For 14 films that contain vanadium, the table gives the work function and mean nearest-neighbour distance that GPAW yields at the PBEsol level.

| crystal | crystal structure | film | work function (eV) | mean nearest-neighbour distance (Å) |
|---|---|---|---|---|
| VMnO4(100) | Cmmm | 6.3 Å | 6.173 | 1.8098 |
| NbVC(010) | P2_1/m | 6.0 Å | 3.494 | 2.0130 |
| V2C(10-10) | – | 10 Å, V at the surface | 3.296 | 1.9875 |
| VWSi4(010) | Cmmm | 3.9 Å | 4.409 | 2.4727 |
| TaVSi4(0001) | – | 8 Å, Ta at the surface | 3.930 | 2.5049 |
| VPt3(100) | I4/mmm | 3.8 Å | 5.446 | 2.5275 |
| VGaC2(11-20) | P3m1 | 6.7 Å | 4.237 | 1.8796 |
| V4Co5Si6(110) | – | 9 Å, V at the surface | 4.724 | 2.2917 |
| TaVRu2(110) | P4/mmm | 10.3 Å | 4.731 | 2.5581 |
| Ta3Nb2V(010) | – | 14 Å, V at the surface | 4.553 | 2.7125 |
| V3B2(100) | P4/mbm | 5.7 Å | 4.148 | 2.0191 |
| VMoGe4(100) | P2_1/m | 12.6 Å | 4.758 | 2.5486 |
| VReB4(11-20) | P-6m2 | 4.3 Å | 4.779 | 1.8435 |
| VP(10-10) | – | 8 Å, P at the surface | 4.830 | 2.3269 |

Of all entries, Ta3Nb2V(010) has the largest mean nearest-neighbour distance, at 2.7125 Å, and VMnO4(100) has the smallest, at 1.8098 Å. In this table, the work function and the mean nearest-neighbour distance show no clear relation. Despite a similar work function, 4.758 eV for VMoGe4(100) and 4.779 eV for VReB4(11-20), the two differ clearly in the mean nearest-neighbour distance: 2.5486 Å against 1.8435 Å.